### Band gaps, computed for crystals of space group C222_1

Listed here are 13 crystals of space group C222_1 with their band gaps. The values come from calculations with PBEsol, run in GPAW 26.7.0. Only the formula is needed for the mean atomic mass, which is therefore not a result of the calculations.

| crystal | mean atomic mass (u) | band gap (eV) |
|---|---|---|
| TlFeNiTeS | 95.7 | 0.0 |
| Ga3SbAs2 | 80.1 | 0.2 |
| AlGa2Sb3 | 88.6 | 0.5 |
| LaAs3O9 | 39.1 | 3.0 |
| SnO2 | 50.2 | 2.2 |
| LaSb3O9 | 49.9 | 1.7 |
| In3As2P | 87.5 | 0.0 |
| TiO2 | 26.6 | 3.3 |
| LaP3O9 | 28.9 | 5.1 |
| NaLiGa2Se4 | 60.7 | 1.9 |
| Zn5TeSeS3 | 63.0 | 1.3 |
| LaN3O9 | 25.0 | 0.8 |
| MgZnHgTe3 | 112.2 | 0.9 |

The mean atomic mass and the band gap mostly move in opposite directions in this table. Compared with LaN3O9, SnO2 has a higher mean atomic mass, 50.2 u against 25.0 u. Even so, its band gap of 2.2 eV is larger than that of LaN3O9, 0.8 eV.

As with all calculations of this kind, the results do not show whether each crystal can be made, and some exist only on paper.